The table lists maximum shift of a host atom and defect formation energy for 12 indium interstitials, calculated with PET-OMat-S+D3(BJ) in UPET 0.3.1.

```
crystal    crystal structure                             defect  max. shift of a host atom (Å)  defect formation energy (eV)
AlInO3              P6_3/mmc  In interstitial, cell of 31 atoms                            1.2                           6.4
InN                 wurtzite  In interstitial, cell of 37 atoms                            1.1                           5.5
GaIn3N4                  R3m  In interstitial, cell of 33 atoms                            2.7                           5.5
GaIn2N3                 P3m1  In interstitial, cell of 37 atoms                            2.0                           4.4
ScInSi2O7                 C2  In interstitial, cell of 34 atoms                            0.7                           4.1
Al2InP3                 P3m1  In interstitial, cell of 25 atoms                            1.7                           3.9
InAs             zinc blende  In interstitial, cell of 33 atoms                            0.3                           2.1
In5SbAsP3                R3m  In interstitial, cell of 31 atoms                            0.2                           1.9
Al3In2Sb5                R3m  In interstitial, cell of 31 atoms                            0.2                           1.8
In2SeS                   R3m  In interstitial, cell of 29 atoms                            0.5                           1.6
In4TeSe2S                R3m  In interstitial, cell of 33 atoms                            0.5                           1.1
GaInSeS                 P3m1  In interstitial, cell of 33 atoms                            0.5                           1.1
```

Defect formation energy and maximum shift of a host atom tend to rise together: where defect formation energy is higher, maximum shift of a host atom is mostly larger. Against the tendency: defect formation energy 1.9 eV for the In interstitial in In5SbAsP3 and 1.1 eV for the In interstitial in In4TeSe2S, maximum shift of a host atom 0.2 Å and 0.5 Å. The maximum shift of a host atom of the In interstitial in In5SbAsP3 is thus smaller despite its higher defect formation energy.

The energies given are for neutral defects, with the pure elements as the source and sink of exchanged atoms.